For 7 films with (010) faces, the ionisation energy, band gap and electron affinity given below were calculated at the r2SCAN level using VASP 6.6.1. The crystal structures had been relaxed beforehand with PBE.

```
crystal          crystal structure    film  ionisation energy (eV)  band gap (eV)  electron affinity (eV)
TaNbO5(010)                     Cm   7.7 Å                    6.80           2.85                    3.95
RuP4(010)                      P-1  13.2 Å                    5.33           0.28                    5.05
GaIn2Sb2As(010)               Imm2  13.5 Å                    4.64           0.18                    4.46
SrCO3(010)                    Pnma  10.3 Å                    6.32           4.47                    1.85
Pb5TeS4(010)                  C2/m   4.3 Å                    4.96           1.89                    3.07
AlH3(010)                     Pnnm   7.4 Å                    7.34           3.55                    3.80
SnS(010)                      Pnma   8.0 Å                    5.24           1.26                    3.99
```

- The band gap ranges from 0.18 eV for GaIn2Sb2As(010) to 4.47 eV for SrCO3(010).
- The table shows band gap and electron affinity moving in opposite directions: where the band gap is larger, the electron affinity is mostly smaller.
- The tendency does not hold for TaNbO5(010) and Pb5TeS4(010). Although TaNbO5(010) has a larger band gap (2.85 eV, against 1.89 eV for Pb5TeS4(010)), its electron affinity of 3.95 eV is larger than the 3.07 eV of Pb5TeS4(010).